**Log entry, films that contain tellurium: surface energy, density of states near the Fermi level, work function and band gap**

The table below lists the surface energy, density of states near the Fermi level, work function and band gap of 11 films that contain tellurium, all calculated with PBE in CP2K 2026.2.

\begin{tabular}{lrrrrrr}
\hline
crystal & crystal structure & film & surface energy (J/m²) & DOS within 0.2 eV of the Fermi level (states/eV per atom) & work function (eV) & band gap (eV) \\
\hline
LaScTe(100) & P4/nmm & 8.9 Å & 0.801 & 1.1 & 3.0 & 0.00 \\
YTe(11-20) & NiAs type & 8.5 Å & 0.692 & 0.7 & 3.1 & 0.00 \\
LuTe(11-20) & NiAs type & 10.0 Å & 0.700 & 0.6 & 3.2 & 0.00 \\
InTe(001) & rock salt & 15.7 Å & 0.217 & 0.5 & 4.4 & 0.00 \\
PtTe(11-20) & R-3m & 4.0 Å & 0.801 & 0.7 & 4.5 & 0.00 \\
PdSbTe(001) & P2\_13 & 10.0 Å & 0.406 & 0.4 & 4.6 & 0.00 \\
CrTe(10-10) & NiAs type & 3.6 Å & 0.358 & 0.4 & 4.6 & 0.00 \\
CoTe2(001) & Pnnm & 3.9 Å & 0.475 & 1.0 & 4.6 & 0.00 \\
InCuTe2(010) & C2/m & 8.3 Å & 0.280 & 0.5 & 4.7 & 0.00 \\
Zn2CrTe3(010) & Imm2 & 13.2 Å & 0.220 & 0.4 & 4.8 & 0.00 \\
Ta2NbTe6(010) & Cm & 5.4 Å & 0.440 & 0.7 & 5.0 & 0.00 \\
\hline
\end{tabular}

There is a rough trend in the table: a higher density of states near the Fermi level mostly comes with a higher surface energy. For InTe(001) and PdSbTe(001) the rule breaks down. The density of states near the Fermi level is 0.5 states/eV per atom for InTe(001) and 0.4 states/eV per atom for PdSbTe(001), while the surface energy is 0.217 J/m² for InTe(001) and 0.406 J/m² for PdSbTe(001), so the surface energy of InTe(001) is lower.